Calculations with SCAN, performed in GPAW 26.7.0, provide the band gap, ionisation energy and electron affinity of the 7 films that contain gallium gathered in the following table. The crystal structures entering these calculations had been relaxed with r2SCAN in a prior step.

| crystal | crystal structure | film | band gap (eV) | ionisation energy (eV) | electron affinity (eV) |
|---|---|---|---|---|---|
| Al2GaAsP2(11-20) | P3m1 | 5.9 Å | 0.665 | 5.712 | 5.05 |
| Ga3As2P(010) | Imm2 | 5.9 Å | 0.589 | 5.421 | 4.83 |
| Al2GaAs3(010) | Imm2 | 6.1 Å | 0.589 | 5.416 | 4.83 |
| AlGaBAs3(11-20) | P3m1 | 9.6 Å | 0.854 | 5.216 | 4.36 |
| AlGaInAs3(010) | Imm2 | 10.3 Å | 0.996 | 5.172 | 4.18 |
| GaSb(110) | zinc blende | 11.0 Å | 0.496 | 4.640 | 4.14 |
| GaAs(10-10) | wurtzite | 13.7 Å | 1.101 | 5.064 | 3.96 |

Among these crystals, Al2GaAsP2(11-20) has the highest ionisation energy, at 5.712 eV, while GaSb(110) has the lowest, at 4.640 eV. In most cases, a crystal with a higher ionisation energy than another also has a larger electron affinity. Not every pair follows this pattern. Although GaAs(10-10) has a higher ionisation energy than GaSb(110), 5.064 eV versus 4.640 eV, its electron affinity of 3.96 eV is smaller than that of GaSb(110), which is 4.14 eV. Averaged over the 4 crystals that contain aluminium, the ionisation energy is 5.379 eV, while the remaining crystals average 5.042 eV.